Maximum gap near the Fermi level, maximum shift of a host atom and outward shift of the neighbours for a set of point defects in crystals that contain oxygen

Each row of the table is one of 7 point defects in crystals that contain oxygen, and the columns give its maximum gap near the Fermi level, maximum shift of a host atom and outward shift of the neighbours. The numbers were calculated in VASP with LDA.

```
crystal	crystal structure	defect	max. gap near the Fermi level (eV)	max. shift of a host atom (Å)	mean outward shift of neighbours (Å)
Sr3Ca2O5	C2/m	Ca-on-Sr antisite (site 2 of 2), cell of 30 atoms	3.2	0.1	-0.075
CrClO	–	O vacancy, sheet, cell of 23 atoms	0.4	0.1	-0.013
WO3	P4/nmm	O vacancy (next to 2 W), −0.8% biaxial strain in the (001) plane, cell of 31 atoms	0.9	0.2	0.121
Li2MnO3	C2/m	Li vacancy (site 3 of 3), cell of 35 atoms	1.3	0.1	0.044
HfO2	P4_2/nmc	O vacancy, +2.25% biaxial strain in the (001) plane, cell of 23 atoms	2.7	0.1	-0.048
Sr3ZrTi2O9	P-3m1	Zr-on-Ti antisite, cell of 30 atoms	2.4	0.1	0.087
Sc2AlGaO6	R3	O vacancy (site 1 of 2), cell of 39 atoms	2.6	0.5	-0.069
```

The outward shift of the neighbours and the maximum gap near the Fermi level mostly move in opposite directions: a larger outward shift of the neighbours usually comes with a smaller maximum gap near the Fermi level. The Zr-on-Ti antisite in Sr3ZrTi2O9 and the O vacancy in CrClO go against this tendency. The Zr-on-Ti antisite in Sr3ZrTi2O9 has the larger outward shift of the neighbours of the two (0.087 Å against -0.013 Å), yet its maximum gap near the Fermi level (2.4 eV) is larger than that of the O vacancy in CrClO (0.4 eV). The largest maximum gap near the Fermi level here is that of the Ca-on-Sr antisite in Sr3Ca2O5, 3.2 eV, and the smallest is that of the O vacancy in CrClO, 0.4 eV.